The following table collects calculated maximum shift of a host atom and outward shift of the neighbours for 14 tantalum vacancies. We obtain them with PET-MAD-S 1.6 in UPET 0.3.1.

| crystal | crystal structure | defect | max. shift of a host atom (Å) | mean outward shift of neighbours (Å) |
|---|---|---|---|---|
| Ta4As3P | C2 | Ta vacancy (site 2 of 3), cell of 31 atoms | 0.1 | -0.06 |
| Ta3Al5 | Pmmm | Ta vacancy (next to 10 Al and 2 Ta), cell of 31 atoms | 0.1 | -0.04 |
| Ta2NbIr | Heusler | Ta vacancy, cell of 31 atoms | 0.1 | -0.03 |
| Zr2TaGe2 | P4/mbm | Ta vacancy, cell of 39 atoms | 0.1 | 0.00 |
| TiTa3C4 | Cmmm | Ta vacancy (site 1 of 2), cell of 31 atoms | 0.1 | 0.03 |
| TaSi2C3 | P3m1 | Ta vacancy (site 1 of 2), cell of 47 atoms | 0.2 | 0.04 |
| Ta3NbC4 | P-6m2 | Ta vacancy (site 2 of 2), cell of 31 atoms | 0.1 | 0.06 |
| HfTa2C3 | Immm | Ta vacancy, cell of 29 atoms | 0.1 | 0.07 |
| TaWN2 | Pmm2 | Ta vacancy, cell of 31 atoms | 0.1 | 0.07 |
| TaN | WC type | Ta vacancy, cell of 35 atoms | 0.2 | 0.10 |
| TaSiC2 | P3m1 | Ta vacancy, cell of 35 atoms | 0.4 | 0.12 |
| TaAgS3 | Cmcm | Ta vacancy, cell of 29 atoms | 0.5 | 0.14 |
| TaTeF2 | P4/mmm | Ta vacancy, cell of 31 atoms | 0.9 | 0.20 |
| TaC | P3m1 | Ta vacancy (site 1 of 5), cell of 29 atoms | 0.7 | 0.33 |

When we move to crystals whose maximum shift of a host atom is larger, the outward shift of the neighbours mostly becomes larger too. Compare the Ta vacancy in TaSi2C3 with the Ta vacancy in HfTa2C3: the maximum shift of a host atom is 0.2 Å for the Ta vacancy in TaSi2C3 and 0.1 Å for the Ta vacancy in HfTa2C3, while the outward shift of the neighbours is 0.04 Å and 0.07 Å. So the crystal with the larger maximum shift of a host atom here has the smaller outward shift of the neighbours. The smallest outward shift of the neighbours belongs to the Ta vacancy in Ta4As3P (-0.06 Å), the largest outward shift of the neighbours to the Ta vacancy in TaC (0.33 Å).